The densities of states near the Fermi level listed here for 9 crystals that contain titanium are calculated values. We obtained them with RPBE in VASP 6.6.1. The crystal structures were relaxed beforehand with a different method, r2SCAN. The mean atomic mass is included for reference. It follows from the formula and involves no calculation of the crystal.

| crystal | structure | DOS within 0.2 eV of the Fermi level (states/eV per atom) | mean atomic mass (u) |
|---|---|---|---|
| Ti2Mo2CN | I-4m2 | 0.83 | 52 |
| ZrTiMo2Si4 | Pmm2 | 0.63 | 55 |
| Ti3TaSi4 | Pmmm | 0.60 | 55 |
| TiNbVN3 | P3m1 | 0.57 | 39 |
| Zr2TiWSi4 | Pm | 0.54 | 66 |
| TiTaNbN3 | P3m1 | 0.43 | 61 |
| HfTiNbN3 | P3m1 | 0.39 | 60 |
| TiVSi2Ge2 | C2 | 0.36 | 50 |
| TiNbRuN3 | P3m1 | 0.35 | 47 |

The mean atomic mass and the density of states near the Fermi level do not follow each other in any clear way here. On average, the density of states near the Fermi level is 0.43 states/eV per atom for the 4 crystals that contain niobium, and 0.59 states/eV per atom for the rest.